Listed below are the effective electron mass and band gap of 17 single layers, as calculated using PBE and the CP2K 2026.2 code.

| crystal | electron mass (mₑ) | band gap (eV) |
|---|---|---|
| Cd5SnO6 | 0.65 | 0.800 |
| InBCO | 0.52 | 0.810 |
| Ge5SnO6 | 0.82 | 2.698 |
| Ba5SnO6 | 0.97 | 0.800 |
| Al4N3Cl3 | 0.49 | 3.014 |
| ScGe2SbS5 | 2.48 | 0.916 |
| SnPb5O6 | 0.46 | 2.456 |
| ScBCO | 1.03 | 0.434 |
| InGe2SbS5 | 0.21 | 0.876 |
| CdPbBr4 | 0.61 | 2.893 |
| V2MoO8 | 0.93 | 1.154 |
| Ga4N3Cl3 | 0.32 | 1.887 |
| CaHBr | 0.68 | 4.472 |
| CaHI | 0.63 | 3.848 |
| GaBCO | 0.48 | 1.356 |
| LaBiSe2O | 0.14 | 0.952 |
| TiPt2Te2Se4 | 0.66 | 0.331 |

Within this set, the band gap does not vary in any consistent way with the effective electron mass. Of all entries, ScGe2SbS5 shows the largest effective electron mass, 2.48 mₑ, and LaBiSe2O the smallest, 0.14 mₑ.